Calculated density of states near the Fermi level and change in volume per atom of point defects in crystals that contain aluminium

We computed the density of states near the Fermi level and change in volume per atom of 12 point defects in crystals that contain aluminium with PBE in VASP 6.6.1. The values are listed below.

```
crystal	crystal structure	defect	DOS within 0.4 eV of the Fermi level (states/eV per atom)	change in volume (%)
ScAlAs2	R-3m	25% S	0.376	-1.3
Al2CoPt	P4/mmm	25% Pd	0.407	-0.2
AlGaPN	Pmm2	S-doped, cell of 32 atoms	0.071	-0.1
Ti3Ta3Al2C4	P3m1	Ga-doped, cell of 48 atoms	0.318	0.0
V2AlC	P6_3/mmc	25% Zn	0.583	0.1
Al13Os4	C2/m	7.69% Ga	0.252	0.2
Al3Ni	Pnma	8.33% Ga	0.285	0.3
TiTaAl4	Amm2	16.7% Zr	0.433	1.2
AlGa5P2N4	P3m1	8.33% O	0.087	1.4
Al3Pt2	P-3m1	Cd-doped, cell of 30 atoms	0.218	1.7
Ti3AlC2	P6_3/mmc	25% P	0.486	6.5
Hf2Ti2AlN3	P6_3/mmc	16.7% As	0.390	7.3
```

The change in volume per atom ranges from -1.3 % for ScAlAs2 with 25% S to 7.3 % for Hf2Ti2AlN3 with 16.7% As. The change in volume per atom does not follow the density of states near the Fermi level in any obvious way here. The 4 crystals that contain titanium have a mean change in volume per atom of 3.8 %, compared with 0.3 % for the remaining crystals.